Here we look at 8 crystals of four elements. Their net spin moments per atom were calculated in VASP with r2SCAN, and the table below shows the results. The structures entering these calculations come from an earlier relaxation with PBE+U. The mean atomic mass is included for comparison. It follows from the formula rather than from any calculation.

```
crystal,mean atomic mass (u),net moment per atom (μB)
Li5CoOF5 (Cmmm),17.05,0.245
BaMn3Cr4O12 (Im-3),35.11,1.150
NbCr3Cu2O8 (P6_3mc),36.00,0.643
Fe2NiMoO6 (R3),36.23,0.600
Sr4ZrCr3O12 (Cmmm),39.48,0.300
Sr3Cr2IrO9 (C2/c),46.87,0.001
Ba2CaMn3O6 (Fmmm),47.96,0.000
Rb3Mn2PbF9 (P4/mmm),49.63,0.000
```

There is a general tendency in the table for the net spin moment per atom to decrease as the mean atomic mass increases. Not every pair follows the trend. Compare NbCr3Cu2O8 and Li5CoOF5: the mean atomic mass is 36.00 u for NbCr3Cu2O8 and 17.05 u for Li5CoOF5, while the net spin moment per atom is 0.643 μB and 0.245 μB, so here the net spin moment per atom is larger for the crystal whose mean atomic mass is higher.